Calculated change in volume per atom, distance to the site's neighbours and maximum gap near the Fermi level of point defects in crystals that contain germanium

Calculations with PBEsol in VASP give the change in volume per atom, distance to the site's neighbours and maximum gap near the Fermi level of the 11 point defects in crystals that contain germanium listed in the table below.

<table>
<tr><th>crystal</th><th>crystal structure</th><th>defect</th><th>change in volume (%)</th><th>mean distance to neighbours (Å)</th><th>max. gap near the Fermi level (eV)</th></tr>
<tr><td>TiGeO4</td><td>Cmmm</td><td>12.5% In</td><td>2.18</td><td>2.10</td><td>1.3</td></tr>
<tr><td>SiGe5N8</td><td>Pm</td><td>20% Ce</td><td>6.09</td><td>2.24</td><td>1.3</td></tr>
<tr><td>Si2GeN4</td><td>R3m</td><td>O-doped, cell of 28 atoms</td><td>1.53</td><td>1.96</td><td>1.8</td></tr>
<tr><td>SiGeO4</td><td>Cmmm</td><td>25% N, +2% biaxial strain in the (001) plane</td><td>2.25</td><td>1.88</td><td>1.2</td></tr>
<tr><td>Zn2GeSnO6</td><td>R3</td><td>In-doped, cell of 40 atoms</td><td>2.87</td><td>2.08</td><td>1.1</td></tr>
<tr><td>Si13Ge3</td><td>Cm</td><td>Al-doped, cell of 32 atoms</td><td>0.71</td><td>2.43</td><td>0.2</td></tr>
<tr><td>GeSn3O8</td><td>Pmmm</td><td>Ga-doped, cell of 24 atoms</td><td>−1.76</td><td>2.02</td><td>1.0</td></tr>
<tr><td>Si3Ge4Sn</td><td>P-43m</td><td>Al-doped, cell of 32 atoms</td><td>−1.18</td><td>2.44</td><td>0.3</td></tr>
<tr><td>Ge3N4</td><td>P6_3/m</td><td>12.5% S</td><td>11.90</td><td>2.28</td><td>0.4</td></tr>
<tr><td>Si4GeSnN8</td><td>Pm</td><td>12.5% S</td><td>13.96</td><td>2.43</td><td>0.9</td></tr>
<tr><td>SiGe</td><td>zinc blende</td><td>As-doped, cell of 32 atoms</td><td>−0.33</td><td>2.43</td><td>0.4</td></tr>
</table>

Of all the crystals in the table, O-doped Si2GeN4 has the largest maximum gap near the Fermi level, 1.8 eV, and Al-doped Si13Ge3 the smallest, 0.2 eV. The maximum gap near the Fermi level tends to run against the distance to the site's neighbours. Crystals whose distance to the site's neighbours is larger mostly show a smaller maximum gap near the Fermi level, though not in every case. The tendency does not hold for SiGe5N8 with 20% Ce and Ga-doped GeSn3O8. Here the crystal with the larger distance to the site's neighbours, SiGe5N8 with 20% Ce (2.24 Å against 2.02 Å), has the larger maximum gap near the Fermi level: 1.3 eV against 1.0 eV.